# Computed band gap and mean nearest-neighbour distance of selected films that contain arsenic

For 14 films that contain arsenic, the band gap and mean nearest-neighbour distance were calculated with VASP 6.6.1 at the PBEsol level and are given in the table.

```json
[
  {"crystal": "WMoSi2As2(010)", "crystal structure": "–", "film": "8 Å, As at the surface", "band gap (eV)": 0.000, "mean nearest-neighbour distance (Å)": 2.6165},
  {"crystal": "B3SbAs2(010)", "crystal structure": "Imm2", "film": "20.9 Å", "band gap (eV)": 0.000, "mean nearest-neighbour distance (Å)": 2.0922},
  {"crystal": "RbZrFeAs2(100)", "crystal structure": "I-4m2", "film": "8.4 Å", "band gap (eV)": 0.000, "mean nearest-neighbour distance (Å)": 2.6568},
  {"crystal": "TaAs2(001)", "crystal structure": "C2/m", "film": "20.2 Å", "band gap (eV)": 0.000, "mean nearest-neighbour distance (Å)": 2.5758},
  {"crystal": "AlGa2As2N(100)", "crystal structure": "I-4m2", "film": "5.6 Å", "band gap (eV)": 0.000, "mean nearest-neighbour distance (Å)": 2.1940},
  {"crystal": "Cr2AlAs(100)", "crystal structure": "P2_1", "film": "4.7 Å", "band gap (eV)": 0.000, "mean nearest-neighbour distance (Å)": 2.2665},
  {"crystal": "CaBAs(010)", "crystal structure": "C2/m", "film": "3.6 Å", "band gap (eV)": 0.000, "mean nearest-neighbour distance (Å)": 2.1803},
  {"crystal": "GaNi2As(010)", "crystal structure": "Pmc2_1", "film": "5.7 Å", "band gap (eV)": 0.000, "mean nearest-neighbour distance (Å)": 2.2837},
  {"crystal": "CoAs(010)", "crystal structure": "Pnma", "film": "3.4 Å", "band gap (eV)": 0.000, "mean nearest-neighbour distance (Å)": 2.3002},
  {"crystal": "Al2GaAs2P(11-20)", "crystal structure": "P3m1", "film": "7.9 Å", "band gap (eV)": 1.055, "mean nearest-neighbour distance (Å)": 2.3879},
  {"crystal": "Ga3Sb2As(11-20)", "crystal structure": "P3m1", "film": "4.2 Å", "band gap (eV)": 1.074, "mean nearest-neighbour distance (Å)": 2.5084},
  {"crystal": "BeSiAs2(110)", "crystal structure": "I-42d", "film": "3.8 Å", "band gap (eV)": 1.183, "mean nearest-neighbour distance (Å)": 2.2317},
  {"crystal": "In2BAs3(11-20)", "crystal structure": "P3m1", "film": "4.0 Å", "band gap (eV)": 1.423, "mean nearest-neighbour distance (Å)": 2.2973},
  {"crystal": "Si2Ge2AsN3O2(100)", "crystal structure": "–", "film": "10 Å, As at the surface", "band gap (eV)": 1.434, "mean nearest-neighbour distance (Å)": 1.7494}
]
```

Comparing the band gap with the mean nearest-neighbour distance for these crystals gives no clear relation. In2BAs3(11-20) and Si2Ge2AsN3O2(100) have nearly the same band gap (1.423 eV and 1.434 eV) but clearly different mean nearest-neighbour distances (2.2973 Å and 1.7494 Å).